### Crystals that contain tantalum: elastic constant C33, mean nearest-neighbour distance and elastic constant C44

Collected here are 13 crystals that contain tantalum together with their elastic constant C33, mean nearest-neighbour distance and elastic constant C44, as calculated in UPET 0.3.1 with PET-OMAD-S. Calculations of this kind do not tell us whether all of these crystals can actually be made, and some of them exist only on paper.

| crystal | structure | C33 (GPa) | mean nearest-neighbour distance (Å) | C44 (GPa) |
|---|---|---|---|---|
| Ta3Nb2VN6 | P321 | 605.4 | 2.04 | 188 |
| Ta3GeSnC3 | R3m | 306.1 | 2.13 | 31 |
| TaNbC2 | P-6 | 586.9 | 2.13 | 124 |
| TiTa5C6 | P-3m1 | 447.5 | 2.20 | 207 |
| ZrTi2Ta2Si5 | R3m | 145.6 | 2.54 | 96 |
| Ta2Co | I4/mcm | 306.4 | 2.54 | 81 |
| TiTaV2Ge2 | P4mm | 328.0 | 2.56 | 69 |
| Hf4Ta5VSi6 | P3 | 338.9 | 2.61 | 61 |
| ZrTaGe2 | R-3m | 172.6 | 2.63 | 103 |
| Ta3Nb3Ge2 | R32 | 247.6 | 2.63 | 84 |
| TaAgAs2 | R-3m | 165.5 | 2.69 | 2 |
| ZrTiTa12 | R-3 | 198.9 | 2.82 | 22 |
| YTaGa3Ag3 | P-4m2 | 141.4 | 2.84 | 55 |

Crystals with a higher elastic constant C33 tend to have a smaller mean nearest-neighbour distance. Ta3Nb3Ge2 and ZrTi2Ta2Si5 provide a counterexample. The elastic constant C33 of Ta3Nb3Ge2 is higher (247.6 GPa against 145.6 GPa), but the mean nearest-neighbour distance of Ta3Nb3Ge2 is larger (2.63 Å against 2.54 Å). The largest mean nearest-neighbour distance belongs to YTaGa3Ag3 (2.84 Å) and the smallest to Ta3Nb2VN6 (2.04 Å).